### A look at crystals that contain tellurium through their effective hole mass and minimum direct gap

Using GPAW 26.7.0 and the LDA method, we computed the effective hole mass and minimum direct gap for 8 crystals that contain tellurium, and the table gathers them in one place. The crystal structures used here had been relaxed beforehand with a different method, PBE+D3(BJ). One column is different in kind: the mean atomic mass is simply worked out from the formula of each crystal.

| crystal | hole mass (mₑ) | minimum direct gap (eV) | mean atomic mass (u) |
|---|---|---|---|
| ScBi2SbTe4Se2 (Pm) | 0.171 | 0.7 | 125 |
| W4TeSe7 (Cm) | 0.918 | 1.1 | 118 |
| BiSb3Te3S3 (Cm) | 0.430 | 0.4 | 105 |
| MoTeSe (P6_3mc) | 1.091 | 1.3 | 101 |
| Mo4TeSe6S (Pm) | 1.080 | 1.0 | 85 |
| Mo2TeSeS2 (Cm) | 0.854 | 1.2 | 77 |
| Al2TeSe (Cm) | 0.366 | 1.0 | 65 |
| Li2TeO3 (C2/c) | 2.335 | 3.5 | 32 |

The largest effective hole mass belongs to Li2TeO3 (2.335 mₑ), while ScBi2SbTe4Se2 has the smallest (0.171 mₑ). The minimum direct gap and the effective hole mass are broadly linked, in that crystals with a larger minimum direct gap mostly show a larger effective hole mass. One exception is Mo2TeSeS2. Its minimum direct gap of 1.2 eV is larger than the 1.0 eV of Mo4TeSe6S, but its effective hole mass, at 0.854 mₑ, is smaller than that of Mo4TeSe6S, at 1.080 mₑ.